### Crystals that contain platinum: elastic constant C11 and Debye temperature

Below are EAM results for 13 crystals that contain platinum. The calculations were run in LAMMPS 22 Jul 2025 and give the elastic constant C11 and Debye temperature of each crystal.

| crystal | structure | C11 (GPa) | elastic Debye temperature (K) |
|---|---|---|---|
| Fe7CoNi5Pt | P4mm | 244 | 325.11 |
| Fe7Pd6Pt | P4/mmm | 275 | 319.82 |
| Co3Pt | Cu3Au type | 229 | 301.61 |
| AlCoPt2 | R3m | 308 | 289.16 |
| FeCo2Pt | P4/mmm | 213 | 285.33 |
| CoNi2Pt2 | R3m | 295 | 284.44 |
| Fe2Co3Pt3 | P4mm | 289 | 278.92 |
| Fe2Co3Cu2Pt7 | P4mm | 319 | 273.50 |
| Ni2CuPt12 | I4/m | 355 | 267.13 |
| Ag5Pt3 | R-3m | 277 | 250.02 |
| Fe3Pt | Cu3Au type | 170 | 249.04 |
| AlCu3Pt | R3m | 168 | 242.98 |
| AgPt | NiAs type | 324 | 242.49 |

Of all crystals listed, Fe7CoNi5Pt has the highest Debye temperature (325.11 K). AgPt has the lowest Debye temperature (242.49 K). No clear trend links the Debye temperature to the elastic constant C11 here.